The table lists the lattice parameters a of 7 crystals of space group I4/mmm that contain ruthenium, calculated with CHGNet 0.3.0 in the chgnet package. The formula alone fixes the mean atomic mass, so it is not a calculated result.

```json
[
  {"crystal": "LaRu2Si2", "mean atomic mass (u)": 79.4, "a (Å)": 4.238},
  {"crystal": "BaRu2As2", "mean atomic mass (u)": 97.9, "a (Å)": 4.224},
  {"crystal": "Sr2RuS2O2", "mean atomic mass (u)": 53.2, "a (Å)": 4.135},
  {"crystal": "LaRu2P2", "mean atomic mass (u)": 80.6, "a (Å)": 4.040},
  {"crystal": "Sr3Ru2O7", "mean atomic mass (u)": 48.1, "a (Å)": 3.971},
  {"crystal": "Sr2RuO4", "mean atomic mass (u)": 48.6, "a (Å)": 3.914},
  {"crystal": "Ru", "mean atomic mass (u)": 101.1, "a (Å)": 3.189}
]
```

Ru shows the smallest lattice parameter a, 3.189 Å, and LaRu2Si2 the largest, 4.238 Å. The table reveals no clear link between the lattice parameter a and the mean atomic mass.